The table lists 11 crystals that contain sulfur together with their density, mean nearest-neighbour distance and band gap, as calculated with PBEsol in VASP 6.6.1. The mean atomic mass is not a calculated result. It follows directly from the formula.

```
crystal,structure,density (g/cm³),mean atomic mass (u),mean nearest-neighbour distance (Å),band gap (eV)
Mg2SiS4,spinel,2.62,29,2.271,1.18
BeS,NiAs type,2.82,21,2.295,1.41
CsS,P-62m,3.58,82,2.767,1.50
ZrSn3S8,R-3m,4.21,59,2.571,0.55
In2S3,P6_1,4.21,65,2.461,1.66
Zn3Bi2S2Cl8,C2/m,4.54,64,2.541,2.62
Ge2SnS3,I4/mmm,4.81,60,2.616,0.00
NbPS,Immm,5.48,52,2.448,0.00
CrAgSeS,R3m,5.97,68,2.414,0.48
Fe2TeS3,Pm,6.21,56,2.250,0.21
Cd5HgS6,P-3m1,6.65,80,2.704,0.00
```

As a rough rule here, the larger the band gap, the lower the density. A case that breaks the pattern is Zn3Bi2S2Cl8 next to Mg2SiS4. Its band gap is larger, 2.62 eV compared with 1.18 eV, and still its density is higher, 4.54 g/cm³ compared with 2.62 g/cm³.